Table of calculated Poisson's ratio and minimum optical phonon frequency for crystals that contain hafnium

Calculations with MACE-MPA-0, carried out in MACE 0.3.16, provided the Poisson's ratio and minimum optical phonon frequency of the 17 crystals that contain hafnium given in the table.

| crystal | Poisson's ratio | min. optical phonon at Γ (cm⁻¹) |
|---|---|---|
| HfCo2Pt2 (I4/mmm) | 0.4170 | 82 |
| SrHfCO (P3m1) | 0.3981 | 91 |
| Hf3W2N5 (R-3m) | 0.3492 | 48 |
| ZrHfWN3 (P3m1) | 0.3349 | 57 |
| HfWO5 (Pmn2_1) | 0.3285 | 35 |
| Hf2VN3 (P-3m1) | 0.2970 | 62 |
| Sr2HfTaO6 (P4/mmm) | 0.2936 | -108 |
| Hf2VN3 (P2/m) | 0.2927 | 63 |
| Mg3Hf4SnO12 (Im-3) | 0.2823 | -120 |
| RbYHf2O6 (P4/mmm) | 0.2807 | -156 |
| Zr3HfCr2N6 (P-3m1) | 0.2733 | 52 |
| HfCo6Si6 (P6/mmm) | 0.2728 | -63 |
| HfTa2Mo2C5 (C2/m) | 0.2614 | 68 |
| HfTiSiGe (P2_1/m) | 0.2514 | 103 |
| HfSi2 (Fddd) | 0.2493 | 100 |
| Ba3HfTi2O9 (P-3m1) | 0.2483 | -152 |
| Hf3Nb2C5 (R-3m) | 0.2320 | 89 |

The highest minimum optical phonon frequency in the table is found for HfTiSiGe, at 103 cm⁻¹, and the lowest for RbYHf2O6, at -156 cm⁻¹. Within this set, the Poisson's ratios and minimum optical phonon frequencies show no evident correlation. Although the Poisson's ratios of HfSi2 and Ba3HfTi2O9 are almost equal, at 0.2493 and 0.2483, their minimum optical phonon frequencies are clearly different, at 100 cm⁻¹ and -152 cm⁻¹. A mean minimum optical phonon frequency of -68 cm⁻¹ is obtained for the 6 crystals that contain oxygen, compared with 60 cm⁻¹ for the rest. Imaginary phonon frequencies are listed as negative numbers in the table. Their presence shows that the structure is not stable in the given form. No conclusion about the synthesis of all of these crystals can be drawn from calculations of this type, and some of them have been described only on paper.